Calculated maximum shift of a host atom, defect formation energy and density of states near the Fermi level for a set of point defects in crystals that contain aluminium

This table gives calculated values of the maximum shift of a host atom, defect formation energy and density of states near the Fermi level for 8 point defects in crystals that contain aluminium. The calculations used r2SCAN and were carried out in the unnamed plane-wave code.

| crystal | crystal structure | defect | max. shift of a host atom (Å) | defect formation energy (eV) | DOS within 0.4 eV of the Fermi level (states/eV per atom) |
|---|---|---|---|---|---|
| TiAlPt2 | P4/mmm | Al-on-Ti antisite, −1% biaxial strain in the (001) plane, cell of 48 atoms | 0.049 | 0.5 | 0.597 |
| ScAl2 | cubic Laves | Al-on-Sc antisite, cell of 24 atoms | 0.109 | 2.7 | 0.472 |
| Ti3AlN4 | P3m1 | Li interstitial, cell of 33 atoms | 0.201 | 1.3 | 0.454 |
| ZnAl3C3 | R3m | Zn vacancy, cell of 27 atoms | 0.535 | 3.1 | 0.444 |
| AlGa | Pm | Ga vacancy (next to 9 Al and 3 Ga), cell of 31 atoms | 0.170 | 0.3 | 0.344 |
| ScAl3 | Cu3Au type | Sc vacancy, cell of 31 atoms | 0.067 | 2.6 | 0.321 |
| TiNbAl6 | Cmmm | Nb-on-Ti antisite, cell of 48 atoms | 0.015 | -0.2 | 0.286 |
| Al4CoCu2Ir | Cmm2 | Al-on-Co antisite, cell of 32 atoms | 0.228 | 3.0 | 0.264 |

The table shows a tendency for the defect formation energy to increase along with the maximum shift of a host atom, such that crystals with a larger maximum shift of a host atom mostly have a higher defect formation energy. One deviation concerns the Li interstitial in Ti3AlN4 and the Al-on-Sc antisite in ScAl2. The maximum shift of a host atom is larger for the Li interstitial in Ti3AlN4, at 0.201 Å against 0.109 Å, but the defect formation energy of the Li interstitial in Ti3AlN4, 1.3 eV, is lower than that of the Al-on-Sc antisite in ScAl2, 2.7 eV. On average, the defect formation energy is 0.5 eV for the 3 crystals that contain titanium and 2.3 eV for the others.

Energies are given for neutral defects, with the pure elements serving as the reference for atoms added or removed.